Crystals of space group P-4m2 that contain arsenic: elastic constant C33, lattice parameter a, elastic constant C12 and elastic constant C13

The following table gathers calculated elastic constant C33, lattice parameter a, elastic constant C12 and elastic constant C13 for 9 crystals of space group P-4m2 that contain arsenic. The calculations were performed in UPET at the PET-OMat-S level.

| crystal | C33 (GPa) | a (Å) | C12 (GPa) | C13 (GPa) |
|---|---|---|---|---|
| TiAl2GaSb2As2 | 71.4 | 4.28 | 28.1 | 44 |
| Li2MnCoAs2 | 95.3 | 3.76 | 44.0 | 32 |
| Mn2CuAuAs2 | 109.4 | 3.63 | 102.9 | 60 |
| Al3CuAs2Se2 | 93.5 | 4.01 | 27.6 | 50 |
| Fe2CuAuAs2 | 176.3 | 3.52 | 229.0 | 89 |
| Al3CuAs2Te2 | 86.4 | 4.15 | 26.6 | 44 |
| TiAl2GaAs4 | 95.3 | 4.04 | 28.5 | 51 |
| Al3CuAs2S2 | 100.2 | 3.92 | 28.6 | 55 |
| Na2MnCoAs2 | 53.0 | 3.94 | 19.2 | 27 |

The lattice parameter a ranges from 3.52 Å for Fe2CuAuAs2 to 4.28 Å for TiAl2GaSb2As2. On the whole, crystals with a higher elastic constant C33 have a smaller lattice parameter a, though the tendency is not without exceptions. The tendency does not hold for Al3CuAs2Te2 and Na2MnCoAs2. Although the elastic constant C33 of Al3CuAs2Te2 is higher (86.4 GPa as against 53.0 GPa), its lattice parameter a of 4.15 Å is larger than the 3.94 Å of Na2MnCoAs2.